Computed mean nearest-neighbour distance, formation energy and density of states near the Fermi level of crystals that contain titanium

Here we gather the calculated mean nearest-neighbour distance, formation energy and density of states near the Fermi level of 13 crystals that contain titanium. Every value was obtained with revTPSS using VASP 6.6.1.

| crystal | mean nearest-neighbour distance (Å) | formation energy (eV/atom) | DOS within 0.2 eV of the Fermi level (states/eV per atom) |
|---|---|---|---|
| Ti3Pd2 (I4/mmm) | 2.650 | −0.395 | 1.14 |
| TiCo (CsCl type) | 2.557 | −0.413 | 0.73 |
| Ti2MoSi4Ge2 (C222) | 2.534 | −0.626 | 0.29 |
| Ti2VC3 (P-3m1) | 2.120 | −0.865 | 0.33 |
| HfTiCN (P3m1) | 2.199 | −1.251 | 0.39 |
| TiN (rock salt) | 2.120 | −1.828 | 0.41 |
| Ti2VWSi4 (Pmmm) | 2.511 | −0.438 | 0.56 |
| TiNbCN (R3m) | 2.158 | −1.201 | 0.34 |
| Ti3TaW4 (Cmmm) | 2.702 | 0.010 | 1.13 |
| HfTiPC (P3m1) | 2.306 | −0.936 | 0.58 |
| TiMoN2 (P-3m1) | 2.143 | −1.034 | 0.27 |
| TiRuCN (R3m) | 2.035 | −0.441 | 0.71 |
| HfTiC2 (P4/mmm) | 2.241 | −1.014 | 0.15 |

Of all the crystals in the table, Ti3Pd2 has the highest density of states near the Fermi level, at 1.14 states/eV per atom, whereas HfTiC2 has the lowest density of states near the Fermi level, at 0.15 states/eV per atom. The table suggests that the formation energy follows the density of states near the Fermi level in the same direction, so that a higher density of states near the Fermi level generally goes along with a higher formation energy. TiN and Ti2MoSi4Ge2 run against this tendency. TiN has the higher density of states near the Fermi level (0.41 states/eV per atom against 0.29 states/eV per atom), while its formation energy of −1.828 eV/atom is lower than the −0.626 eV/atom of Ti2MoSi4Ge2. HfTiCN and HfTiC2 also do not follow the pattern, since HfTiCN has the higher density of states near the Fermi level of the two, 0.39 states/eV per atom to 0.15 states/eV per atom, while its formation energy of −1.251 eV/atom is lower than the −1.014 eV/atom of HfTiC2.

Calculations like these leave open whether every crystal listed here can be made. Some of them exist only on paper.